### Densities of states near the Fermi level for a set of crystals that contain tungsten

We consider here 19 crystals that contain tungsten, whose densities of states near the Fermi level were computed with optB88-vdW in SIESTA and are listed in the table that follows. Structural relaxation had been carried out in advance with r2SCAN. The mean atomic mass is not a result of the calculations but follows directly from the chemical formula.

```
crystal,structure,mean atomic mass (u),DOS within 0.2 eV of the Fermi level (states/eV per atom)
Pd3Rh5W,Imm2,113.1,1.013
ZrWN2,Pmma,75.8,0.291
NbW,Amm2,138.4,0.613
WMo,Cmme,139.9,0.570
Ti5Ru4W,P4/mmm,82.7,0.517
VWN2,Pmma,65.7,0.495
ZrWC2,P-6m2,74.8,0.178
TiNbWSi6,P2,54.8,0.345
Ta3WMo2,P4/mmm,153.1,0.666
Nb4W3Mo,Pm,127.4,0.611
HfTiWSi6,P2,64.3,0.254
WMoSi2C4,P3m1,48.0,0.445
ZrTiWSi6,P2,54.6,0.259
ZrWGe2,P-6m2,105.1,0.899
V4W3,I4/mmm,107.9,0.992
Ta2NbW2C5,C2/m,88.3,0.410
TiVWSi6,P2,50.1,0.400
WB,I4_1/amd,97.3,0.295
WMoN2,Pmma,77.0,0.437
```

Of the crystals in the table, Pd3Rh5W has the highest density of states near the Fermi level, at 1.013 states/eV per atom, and ZrWC2 the lowest, at 0.178 states/eV per atom. The density of states near the Fermi level and the mean atomic mass broadly rise together: where the one is higher, the other is usually higher as well. The tendency does not hold for VWN2 and WB. Although the density of states near the Fermi level of VWN2 is higher (0.495 states/eV per atom as against 0.295 states/eV per atom), its mean atomic mass of 65.7 u is lower than the 97.3 u of WB. The tendency is also broken by WMoSi2C4 and ZrWN2. Of the two, WMoSi2C4 has the higher density of states near the Fermi level, 0.445 states/eV per atom as against 0.291 states/eV per atom, while its mean atomic mass (48.0 u) is nonetheless lower than that of ZrWN2 (75.8 u). The 5 crystals that contain silicon have a mean density of states near the Fermi level of 0.341 states/eV per atom, the remainder one of 0.571 states/eV per atom.